Calculations with PW91 in SIESTA gave the density and volume per atom for 12 crystals of three elements, which are tabulated below. The column for mean atomic mass followed from the composition alone and did not depend on the calculations.

```
crystal	density (g/cm³)	mean atomic mass (u)	volume per atom (Å³)
CsCaBr3 (cubic perovskite)	3.58	83	38.334
GaAlAs2 (P3m1)	4.28	62	23.912
CdSnS2 (P4/mmm)	5.40	74	22.688
Al2GaP3 (P3m1)	2.83	36	21.214
MgSc2Al (Heusler)	2.80	35	20.936
Cu2SnS3 (Cc)	4.55	57	20.817
Cs2CuF6 (Fm-3m)	4.06	49	20.132
Li12AgHg3 (Pm-3m)	4.96	50	16.595
TiTaSi4 (F222)	6.50	57	14.533
LiBiO2 (I4_1/amd)	7.34	62	14.030
Zr2CN (R-3m)	6.83	52	12.666
GeSn3O8 (Pmmm)	6.27	46	12.284
```

The calculations placed LiBiO2 at the top of the range in density, with 7.34 g/cm³, and MgSc2Al at the bottom, with 2.80 g/cm³. Crystals with a larger volume per atom mostly showed a lower density.

The tendency did not hold for CdSnS2 compared with Cs2CuF6: with a larger volume per atom (22.688 Å³ against 20.132 Å³), CdSnS2 had a higher density, 5.40 g/cm³ against 4.06 g/cm³. The higher density of CdSnS2 compared with Cs2CuF6, despite its larger volume per atom, followed from its greater mean atomic mass, 74 u against 49 u. Density equals mean atomic mass over volume per atom, so the heavier atoms more than offset the larger volume. Grouping the crystals showed a mean density of 3.30 g/cm³ for the 3 that contain aluminium, against 5.50 g/cm³ for all others.